# Formation energy and net spin moment per atom in crystals of four elements

Here we collect the formation energy and net spin moment per atom of 20 crystals of four elements. The values come from calculations with PBE, run in VASP. Unlike the other columns, the mean atomic mass is not computed. It is fixed by the formula.

\begin{tabular}{lrrr}
\hline
crystal & mean atomic mass (u) & formation energy (eV/atom) & net moment per atom (μB) \\
\hline
Li2TiCoO4 (P-1) & 23.1 & -2.126 & 0.375 \\
NbRuPb2O6 (P4/mmm) & 70.4 & -1.574 & 0.109 \\
SrMn4PbO6 (Cmmm) & 50.9 & -1.538 & 1.269 \\
La2MgCo4Ge4 (Cmcm) & 75.3 & -0.561 & 0.000 \\
LuNiCuGe2 (P4/nmm) & 88.5 & -0.493 & 0.000 \\
YFe2RhGe2 (Cmmm) & 74.8 & -0.481 & 0.392 \\
Y4Ga6FeGe6 (Im-3m) & 74.4 & -0.481 & 0.000 \\
Co8NiSi4B2 (I-42m) & 44.3 & -0.454 & 0.111 \\
MnFeCoS4 (Imma) & 42.6 & -0.443 & 0.627 \\
YAlFe3Si (P6\_3/mmc) & 51.9 & -0.408 & 0.744 \\
RbKNiSb2 (Cmcm) & 85.4 & -0.347 & 0.000 \\
Zr9V3ReSi (P6\_3/mmc) & 84.9 & -0.192 & 0.000 \\
MnCoNi3Pt3 (P4mm) & 109.4 & -0.116 & 1.047 \\
Zr9CoW3Mo (P6\_3/mmc) & 109.1 & -0.107 & 0.000 \\
La2Cd3FeCu6 (P2/m) & 87.7 & -0.096 & 0.202 \\
Ba2Ca3Al6Fe3 (R3m) & 51.7 & -0.056 & 0.369 \\
Li4Fe2SiGe (P-3m1) & 30.0 & -0.036 & 0.000 \\
AlCo10Ni12C6 (Fm-3m) & 48.0 & 0.073 & 0.343 \\
CrCo10Cu4Sn5 (R-3m) & 74.5 & 0.076 & 0.229 \\
Co7Ag2Sn2Bi (P3m1) & 89.6 & 0.281 & 0.619 \\
\hline
\end{tabular}

MnFeCoS4 and Co7Ag2Sn2Bi have nearly the same net spin moment per atom, 0.627 μB and 0.619 μB. Their mean atomic mass differs clearly: 42.6 u against 89.6 u. The net spin moment per atom and the mean atomic mass show no clear relation in this table. The 3 crystals that contain manganese have a mean net spin moment per atom of 0.981 μB. The others have a mean of 0.205 μB. Not all of these crystals may be possible to make. The calculations do not settle this, and some exist only on paper.